Calculated formation energy and density of states near the Fermi level for a set of crystals of two elements

VASP calculations with revTPSS give the formation energy and density of states near the Fermi level of the 9 crystals of two elements listed here.

| crystal | formation energy (eV/atom) | DOS within 0.2 eV of the Fermi level (states/eV per atom) |
|---|---|---|
| Hf2Rh (I4/mcm) | −0.552 | 1.4 |
| Al2W (P6_222) | 0.009 | 0.7 |
| Ca3In (Fm-3m) | −0.221 | 0.7 |
| CuSe (rock salt) | −0.032 | 0.5 |
| BAs (rock salt) | 0.800 | 0.4 |
| HfN (zinc blende) | −1.454 | 0.3 |
| NbN (wurtzite) | −0.607 | 0.3 |
| CrB4 (Pnnm) | −0.332 | 0.1 |
| Ge5Sn (I-4m2) | 0.030 | 0.0 |

Extremes of density of states near the Fermi level: Hf2Rh at 1.4 states/eV per atom and Ge5Sn at 0.0 states/eV per atom. Across the table, the formation energy gives little indication of the density of states near the Fermi level.